For 10 crystals that contain tin, the table reports band gap and volume per atom as obtained from calculations with AM05+SOC. These calculations were carried out in VASP 6.6.1.

| crystal | structure | band gap (eV) | volume per atom (Å³) |
|---|---|---|---|
| MgZnSn | half-Heusler | 0.0 | 21.49 |
| MgCuSn | half-Heusler | 0.0 | 19.47 |
| SnC7 | P-43m | 1.2 | 7.98 |
| SnPb2S3 | I4/mmm | 0.2 | 25.01 |
| Sn7C | P-43m | 0.0 | 29.58 |
| SnO2 | rutile | 0.9 | 12.24 |
| SnO2 | fluorite | 0.2 | 10.91 |
| SnC | zinc blende | 0.8 | 16.07 |
| MgAuSn | half-Heusler | 0.0 | 21.90 |
| MgAgSn | half-Heusler | 0.0 | 22.33 |

At 29.58 Å³, the volume per atom of Sn7C is the largest in the set. At 7.98 Å³, that of SnC7 is the smallest. Where the volume per atom is larger, the band gap is usually smaller. One exception concerns SnPb2S3 and MgCuSn. Of the two, SnPb2S3 has the larger volume per atom, at 25.01 Å³ compared with 19.47 Å³. Its band gap of 0.2 eV is nevertheless larger than the 0.0 eV found for MgCuSn. Consider the series MgCuSn 19.47 Å³, MgAgSn 22.33 Å³, MgAuSn 21.90 Å³, in which one element descends a group of the periodic table. The volume per atom follows no single direction from member to member.